# Crystals with the cubic perovskite structure that contain oxygen: elastic constant C44 and mean nearest-neighbour distance

Logged here are 8 crystals with the cubic perovskite structure that contain oxygen with their elastic constant C44 and mean nearest-neighbour distance, computed at the PBE level using VASP 6.6.1.

```
crystal  C44 (GPa)  mean nearest-neighbour distance (Å)
MgTaO3        10.8                                 2.17
TaHgO3        45.5                                 2.19
BaPbO3        51.6                                 2.36
HgReO3        60.3                                 2.14
ScAlO3       126.0                                 1.97
YAlO3        146.5                                 2.01
LaAlO3       151.3                                 2.06
GeSiO3       187.0                                 1.95
```

Of the crystals listed, BaPbO3 has the largest mean nearest-neighbour distance, at 2.36 Å, whilst GeSiO3 has the smallest, at 1.95 Å. There is a general tendency in the table for a larger mean nearest-neighbour distance to go with a lower elastic constant C44, although it does not hold for every pair.

Compare BaPbO3 and MgTaO3. Although BaPbO3 has the larger mean nearest-neighbour distance (2.36 Å, with 2.17 Å for MgTaO3), its elastic constant C44 is higher, at 51.6 GPa against 10.8 GPa. In the series ScAlO3 1.97 Å, YAlO3 2.01 Å, LaAlO3 2.06 Å, only one element is swapped for the next one down its group, and the mean nearest-neighbour distance increases at every step.